Results for crystals that contain tungsten: Poisson's ratio, elastic constant C33 and elastic constant C11

The Poisson's ratio, elastic constant C33 and elastic constant C11 reported here for 8 crystals that contain tungsten are calculated values. They were obtained with UPET, using PET-MAD-S 1.6. The column for the mean atomic mass contains no calculated results, since this quantity is determined by the formula.

```
crystal          Poisson's ratio  C33 (GPa)  C11 (GPa)  mean atomic mass (u)
WMoO6 (P4/nmm)             0.228     106.66     290.90                    47
ZrNb3WC5 (R3m)             0.262     439.07     486.04                    61
TiAlWC (R3m)               0.245     293.08     273.41                    68
TiWPC (R3m)                0.275     344.50     350.70                    69
Nb4WSi5 (R-3m)             0.331     180.07     222.78                    70
TiWGeC (R3m)               0.272     207.07     271.69                    79
ZrTa4W3C8 (R3m)            0.276     430.99     457.90                    91
NbWC (P4/nmm)              0.293     512.74     412.25                    96
```

- Where the mean atomic mass is higher, the Poisson's ratio is mostly higher too.
- This trend is not followed by ZrTa4W3C8 and Nb4WSi5. For ZrTa4W3C8, the mean atomic mass is 91 u and the Poisson's ratio is 0.276, while for Nb4WSi5 they are 70 u and 0.331. Thus the mean atomic mass of ZrTa4W3C8 is higher, but its Poisson's ratio is lower.
- The Poisson's ratio ranges from 0.228 for WMoO6 to 0.331 for Nb4WSi5.

From calculations of this kind it is not apparent whether all of these crystals can be made. Some of them exist only on paper.